The table lists the volume per atom, density of states near the Fermi level, degree of spin polarisation near the Fermi level and net spin moment per atom of 12 crystals of two elements, all calculated with PBEsol in GPAW 26.7.0.

\begin{tabular}{lrrrr}
\hline
crystal & volume per atom (Å³) & DOS within 0.2 eV of the Fermi level (states/eV per atom) & degree of spin polarisation (\%) & net moment per atom (μB) \\
\hline
NiCu (Pmmn) & 10.9 & 0.974 & 47 & 0.14 \\
InNi3 (Cu3Au type) & 12.5 & 1.017 & 45 & 0.16 \\
CrC (rock salt) & 8.2 & 1.101 & 37 & 0.32 \\
SrNi5 (P6/mmm) & 13.9 & 1.241 & 49 & 0.36 \\
NiO (zinc blende) & 10.7 & 0.925 & 44 & 0.88 \\
MnAl2 (fluorite) & 16.7 & 0.790 & 36 & 0.90 \\
Co2Cu (P-3m1) & 10.8 & 0.733 & 54 & 1.06 \\
NbFe3 (Fm-3m) & 12.4 & 0.510 & 3 & 1.28 \\
Co3Pd (Pmmm) & 11.7 & 1.017 & 72 & 1.39 \\
MnAs (zinc blende) & 20.9 & 0.810 & 5 & 1.65 \\
Co7Ru (Im-3m) & 11.2 & 1.470 & 75 & 1.69 \\
Fe7W (Im-3m) & 11.6 & 0.599 & 7 & 1.73 \\
\hline
\end{tabular}

Looking at density of states near the Fermi level, the range runs from 0.510 states/eV per atom for NbFe3 up to 1.470 states/eV per atom for Co7Ru. As the density of states near the Fermi level goes up, the degree of spin polarisation near the Fermi level mostly goes up with it. Compare CrC and Co2Cu. The density of states near the Fermi level of CrC is higher (1.101 states/eV per atom against 0.733 states/eV per atom), but its degree of spin polarisation near the Fermi level is lower (37 % against 54 %).